Calculated degree of spin polarisation near the Fermi level, density and Fermi velocity for crystals of space group P4/mmm

For 10 crystals of space group P4/mmm, I calculated degree of spin polarisation near the Fermi level, density and Fermi velocity with PBE in the unnamed code, and the table collects them.

```
crystal  degree of spin polarisation (%)  density (g/cm³)  mean Fermi velocity (×10⁵ m/s)
Al2CoIr                            33.11             10.0                           4.485
FePt                               41.04             14.9                           5.035
MnFe3                              42.64              8.2                           2.607
VRuN2                              46.91              7.9                           2.657
Co2SiGe                            50.39              7.8                           3.032
ZnFe2Co                            57.69              8.2                           3.490
Mn2HgPb                            59.16             10.6                           3.257
InFe2Co                            64.35              8.7                           2.331
AlFe2Co                            67.63              6.9                           2.345
GaFe2Co                            75.02              8.3                           2.315
```

For Al2CoIr the degree of spin polarisation near the Fermi level is 33.11 %, the lowest in the set, whereas GaFe2Co reaches 75.02 %, the highest. By and large, the degree of spin polarisation near the Fermi level is lower for crystals whose Fermi velocity is higher. ZnFe2Co goes against this: its Fermi velocity is higher than that of MnFe3 (3.490 ×10⁵ m/s against 2.607 ×10⁵ m/s), yet its degree of spin polarisation near the Fermi level is higher, 57.69 % against 42.64 %. In the series AlFe2Co 67.63 %, GaFe2Co 75.02 %, InFe2Co 64.35 %, the degree of spin polarisation near the Fermi level neither rises nor falls steadily down the group.